Density, band gap and mean nearest-neighbour distance of selected crystals of three elements

Below, 10 crystals of three elements with their density, band gap and mean nearest-neighbour distance, each value calculated at the WC level in SIESTA.

```
crystal   structure  density (g/cm³)  band gap (eV)  mean nearest-neighbour distance (Å)
MgCd3O4          Pm              5.8          0.280                                2.104
Pd5RuGe3       Amm2             10.5          0.000                                2.505
Ba2TiO4      I4/mmm              6.1          1.754                                2.199
MgZn2N2       P-3m1              5.6          0.384                                2.090
In4NiAu      P4/mmm              9.2          0.000                                2.706
KBiF6      P4_2/mcm              4.2          2.356                                2.119
HfTi3O8        Cmmm              5.7          1.913                                1.961
LiGaO2     I4_1/amd              5.1          3.044                                1.983
Ga3Sb2As       P3m1              5.4          0.000                                2.563
PbCO3          Pnma              6.7          3.092                                1.567
```

Crystals with a larger band gap tend to have a smaller mean nearest-neighbour distance, though not without exceptions. Ba2TiO4 and MgCd3O4 do not fit the tendency. The band gap of Ba2TiO4 is larger (1.754 eV against 0.280 eV), while its mean nearest-neighbour distance is larger (2.199 Å against 2.104 Å). Another case of this kind concerns KBiF6 and MgZn2N2. Of the two, KBiF6 has the larger band gap, 2.356 eV as opposed to 0.384 eV, whereas its mean nearest-neighbour distance is larger: 2.119 Å against 2.090 Å for MgZn2N2.